Here are 19 films with (100) faces that contain nitrogen. For each one we give the mean nearest-neighbour distance and surface energy, calculated with PET-OMat-S in UPET.

```json
[
  {"crystal": "Al2B3N5(100)", "crystal structure": "C2", "film": "9.4 Å", "mean nearest-neighbour distance (Å)": 1.5716, "surface energy (J/m²)": 2.15},
  {"crystal": "Ti8CN3(100)", "crystal structure": "Cmmm", "film": "10.4 Å", "mean nearest-neighbour distance (Å)": 2.0630, "surface energy (J/m²)": 2.13},
  {"crystal": "LaFe2AsN(100)", "crystal structure": "Cmcm", "film": "5.8 Å", "mean nearest-neighbour distance (Å)": 2.0578, "surface energy (J/m²)": 1.47},
  {"crystal": "ZrHf3N4(100)", "crystal structure": "Imm2", "film": "4.7 Å", "mean nearest-neighbour distance (Å)": 2.0856, "surface energy (J/m²)": 2.01},
  {"crystal": "TaVN(100)", "crystal structure": "P4/nmm", "film": "4.6 Å", "mean nearest-neighbour distance (Å)": 2.0316, "surface energy (J/m²)": 2.68},
  {"crystal": "Ti3CN2(100)", "crystal structure": "C2/m", "film": "9.0 Å", "mean nearest-neighbour distance (Å)": 2.0501, "surface energy (J/m²)": 3.15},
  {"crystal": "GaAlN2(100)", "crystal structure": "P-4m2", "film": "7.9 Å", "mean nearest-neighbour distance (Å)": 1.8839, "surface energy (J/m²)": 2.00},
  {"crystal": "Nb4N3(100)", "crystal structure": "I4/mmm", "film": "6.5 Å", "mean nearest-neighbour distance (Å)": 2.1261, "surface energy (J/m²)": 1.34},
  {"crystal": "TaWN2(100)", "crystal structure": "Imm2", "film": "7.3 Å", "mean nearest-neighbour distance (Å)": 2.1296, "surface energy (J/m²)": 2.19},
  {"crystal": "ZrHfTi2N2(100)", "crystal structure": "Cmmm", "film": "10.4 Å", "mean nearest-neighbour distance (Å)": 2.1291, "surface energy (J/m²)": 1.88},
  {"crystal": "HfNb3N4(100)", "crystal structure": "Imm2", "film": "7.5 Å", "mean nearest-neighbour distance (Å)": 2.1302, "surface energy (J/m²)": 2.19},
  {"crystal": "Nb2AlN3(100)", "crystal structure": "C2/m", "film": "4.7 Å", "mean nearest-neighbour distance (Å)": 2.0869, "surface energy (J/m²)": 2.56},
  {"crystal": "HfNbNO3(100)", "crystal structure": "P2_1", "film": "9.9 Å", "mean nearest-neighbour distance (Å)": 1.9950, "surface energy (J/m²)": 1.17},
  {"crystal": "Zr5HfN6(100)", "crystal structure": "C2/m", "film": "13.8 Å", "mean nearest-neighbour distance (Å)": 2.2508, "surface energy (J/m²)": 1.21},
  {"crystal": "Ga3AsN2(100)", "crystal structure": "I-4m2", "film": "3.5 Å", "mean nearest-neighbour distance (Å)": 1.9571, "surface energy (J/m²)": 0.37},
  {"crystal": "Ti2Mo2CN(100)", "crystal structure": "Imm2", "film": "6.3 Å", "mean nearest-neighbour distance (Å)": 2.0303, "surface energy (J/m²)": 1.90},
  {"crystal": "CaN2(100)", "crystal structure": "I4/mmm", "film": "5.3 Å", "mean nearest-neighbour distance (Å)": 1.6083, "surface energy (J/m²)": 0.52},
  {"crystal": "ZnGeN2(100)", "crystal structure": "Pna2_1", "film": "10.9 Å", "mean nearest-neighbour distance (Å)": 1.8690, "surface energy (J/m²)": 1.52},
  {"crystal": "Nb2CN(100)", "crystal structure": "C2/m", "film": "6.7 Å", "mean nearest-neighbour distance (Å)": 2.1594, "surface energy (J/m²)": 1.10}
]
```

The mean nearest-neighbour distance spans a range from 1.5716 Å for Al2B3N5(100) to 2.2508 Å for Zr5HfN6(100). The mean nearest-neighbour distance and the surface energy do not follow each other in any clear way in this set. Ti3CN2(100) and Ti2Mo2CN(100) have nearly the same mean nearest-neighbour distance, 2.0501 Å and 2.0303 Å. Their surface energy differs clearly: 3.15 J/m² against 1.90 J/m².